## Crystals that contain sulfur: calculated density, mean nearest-neighbour distance and formation energy

For 19 crystals that contain sulfur, the table shows the density, mean nearest-neighbour distance and formation energy. These were obtained from PBEsol calculations in GPAW.

| crystal | structure | density (g/cm³) | mean nearest-neighbour distance (Å) | formation energy (eV/atom) |
|---|---|---|---|---|
| PtS | P4_2/m | 11.192 | 2.3129 | −0.4469 |
| AuS | wurtzite | 8.784 | 2.3635 | 0.1899 |
| Nb2GeS | Imm2 | 7.471 | 2.5209 | −0.7895 |
| PbSO3 | P2_1/m | 6.596 | 1.7510 | −1.3422 |
| Ge3Te2S | I4/mmm | 5.947 | 2.7536 | −0.1040 |
| Cu2HgGeS4 | I-42m | 5.583 | 2.3065 | −0.3496 |
| Cd3TeSeS | Imm2 | 5.567 | 2.6161 | −0.5065 |
| Ge3Sn2TeSe2S2 | Cm | 5.524 | 2.6200 | −0.2817 |
| Ge5Se3S2 | C2/m | 5.396 | 2.7006 | −0.2638 |
| Zn2Sn2SeS3 | Pm | 5.355 | 2.5227 | −0.4578 |
| GaIn2S3 | P-3m1 | 5.329 | 2.7090 | −0.4676 |
| Co2NiS4 | spinel | 5.181 | 2.1620 | −0.5995 |
| ZnCd4SeS4 | Cm | 4.992 | 2.4537 | −0.6493 |
| Y4PS3 | Pm-3m | 4.845 | 2.7449 | −2.0951 |
| Y4SbAsS3 | P-6m2 | 4.748 | 2.7538 | −1.6178 |
| LaYGa2S6 | P4/mmm | 4.553 | 2.5190 | −1.0018 |
| Na3Y3Se5S | Cm | 4.328 | 2.8329 | −1.7516 |
| LiAg2PS4 | I-42m | 3.836 | 2.2294 | −0.4427 |
| Mg8Se3S5 | P3m1 | 2.575 | 2.4718 | −1.3386 |

The data give no clear trend between the mean nearest-neighbour distance and the density.